# Survey of density of states near the Fermi level and work function in films with (10-10) faces

Using SIESTA 5.4.2 with vdW-DF-cx, we computed the density of states near the Fermi level and work function for a set of 16 films with (10-10) faces, listed in the table that follows. Structural relaxation was done in a separate step with PBEsol, ahead of these calculations.

```
crystal             crystal structure                     film  DOS within 0.2 eV of the Fermi level (states/eV per atom)  work function (eV)
TiC(10-10)                   P6_3/mmc                   12.4 Å                                                       0.14                 3.5
TaSiC2(10-10)                  P6_3mc                   13.9 Å                                                       0.25                 4.7
Al3Pt2(10-10)                   P-3m1                   10.9 Å                                                       0.29                 4.6
Mn2ZnO6(10-10)                  P-31m                   12.4 Å                                                       0.29                 6.9
CrAg2O2(10-10)                      –  10 Å, Ag at the surface                                                       0.30                 4.4
Zr2HfN3(10-10)                  P-3m1                    5.5 Å                                                       0.48                 3.4
CuAu2Sn3(10-10)                 P-3m1                    3.7 Å                                                       0.49                 4.3
ZrTa2C3(10-10)                  P-3m1                    5.5 Å                                                       0.53                 4.2
VMoC2(10-10)                     R-3m                    4.3 Å                                                       0.54                 4.4
RhPb(10-10)                    P6/mmm                   11.4 Å                                                       0.61                 3.9
CoCu2Au3Sn6(10-10)              P-3m1                    3.6 Å                                                       0.68                 4.4
In3Ag2(10-10)                   P-3m1                    4.1 Å                                                       0.68                 3.8
CaLi2(10-10)                 P6_3/mmc                   10.6 Å                                                       0.74                 1.8
VCrSe2(10-10)                   P-3m1                    6.3 Å                                                       0.80                 4.5
TiPdGe(10-10)                   P-62m                    9.5 Å                                                       0.86                 4.3
Ni(10-10)                         hcp                    6.4 Å                                                       1.94                 4.9
```

The density of states near the Fermi level spans from 0.14 states/eV per atom for TiC(10-10) up to 1.94 states/eV per atom for Ni(10-10). The work function does not follow the density of states near the Fermi level in any obvious way here.